**Density of states near the Fermi level and distance to the site's neighbours for a set of point defects in crystals that contain titanium**

For 14 point defects in crystals that contain titanium, the density of states near the Fermi level and distance to the site's neighbours were calculated with PBEsol, using GPAW 26.7.0. The values are collected below.

| crystal | crystal structure | defect | DOS within 0.4 eV of the Fermi level (states/eV per atom) | mean distance to neighbours (Å) |
|---|---|---|---|---|
| TiNb7N8 | Pmm2 | 14.3% Ta | 0.272 | 2.18 |
| TiS2 | – | 11.1% Ta, sheet | 0.317 | 2.44 |
| HfTiSi3Ge | C2 | 16.7% Sb | 0.323 | 2.82 |
| HfTi3N4 | P4/mmm | 25% C | 0.342 | 2.12 |
| Ti2SeS | Imm2 | 12.5% Te | 0.349 | 2.61 |
| LiTiS2 | P-3m1 | 12.5% As | 0.418 | 2.54 |
| Ti2AlC | P6_3/mmc | B-doped, cell of 32 atoms | 0.419 | 2.14 |
| Ti2Si3Ge | C222 | 16.7% Ga | 0.448 | 2.70 |
| TiPd2MoSi4 | P4/mmm | Cd-doped, cell of 32 atoms | 0.457 | 2.88 |
| TiCrB4 | P6/mmm | 25% C | 0.530 | 1.69 |
| HfTi3N2 | Pmn2_1 | 25% C | 0.543 | 2.14 |
| Ti4Co7Ge6 | Im-3m | Fe-doped, cell of 34 atoms | 0.571 | 2.36 |
| Ti5Si3 | P6_3/mcm | 16.7% Ge | 0.697 | 2.72 |
| Ti2AlGa | Pmmm | 25% Ta, +1% biaxial strain in the (001) plane | 0.705 | 2.83 |

The densities of states near the Fermi level do not follow the distances to the site's neighbours in any clear way in these data. The density of states near the Fermi level ranges from 0.272 states/eV per atom for TiNb7N8 with 14.3% Ta up to 0.705 states/eV per atom for Ti2AlGa with 25% Ta.